Crystals that contain oxygen: calculated density and effective hole mass

The table below lists the density and effective hole mass of 10 crystals that contain oxygen. All values were calculated with r2SCAN in VASP.

| crystal | structure | density (g/cm³) | hole mass (mₑ) |
|---|---|---|---|
| Li8GeSnO8 | Amm2 | 3.471 | 1.57 |
| TiGeO3 | Amm2 | 4.598 | 0.70 |
| Mg3Zn4CdO8 | Pm | 4.837 | 0.92 |
| CaSbAsO6 | P312 | 4.918 | 3.57 |
| Zr2HfSiO8 | Pm | 6.231 | 2.09 |
| La4LuSc3O12 | P-1 | 6.400 | 1.16 |
| SiSn3O8 | C2/m | 6.482 | 1.51 |
| ScTaSn2O6 | Amm2 | 6.680 | 0.60 |
| HfSnSO2 | P4/mmm | 7.019 | 0.13 |
| ZrHfO4 | P2_12_12 | 7.509 | 2.57 |

Within this set of crystals, the effective hole mass and the density showed no clear connection. For the rest of the table the mean density was 5.341 g/cm³, whereas for the 3 crystals that contain hafnium it was 6.920 g/cm³. Among these crystals, Li8GeSnO8 had the lowest density (3.471 g/cm³) and ZrHfO4 the highest (7.509 g/cm³).